### Maximum atomic spin moment, degree of spin polarisation near the Fermi level and density of states near the Fermi level of crystals of space group R32

The table lists maximum atomic spin moment, degree of spin polarisation near the Fermi level and density of states near the Fermi level for 13 crystals of space group R32, calculated with PBE in SIESTA 5.4.2. Relaxation of the structures had been done earlier, with PBEsol.

```
crystal,max. spin moment of an atom (μB),degree of spin polarisation (%),DOS within 0.2 eV of the Fermi level (states/eV per atom)
SrHfFe2O6,2.627,74,0.420
SrHfTi2O6,0.541,41,0.402
YTiAl2O6,0.964,100,0.270
BaLaFe2O6,2.869,40,0.324
SrLaFe2O6,2.765,47,0.327
LaRu2SbO6,0.717,65,0.538
BaHfTi2O6,0.620,47,0.379
LaFe2SbO6,2.774,58,0.520
LaFe2PbO6,2.791,47,0.343
LaScFe2O6,2.619,77,0.474
TiAl2BiO6,0.938,100,0.312
AlFeO3,3.934,2,0.419
LaRu2BiO6,0.584,44,0.621
```

No consistent trend links density of states near the Fermi level and maximum atomic spin moment in these data. The density of states near the Fermi level ranges from 0.270 states/eV per atom for YTiAl2O6 to 0.621 states/eV per atom for LaRu2BiO6. Averaged over the 4 crystals that contain titanium, the density of states near the Fermi level is 0.341 states/eV per atom, against 0.443 states/eV per atom for the rest.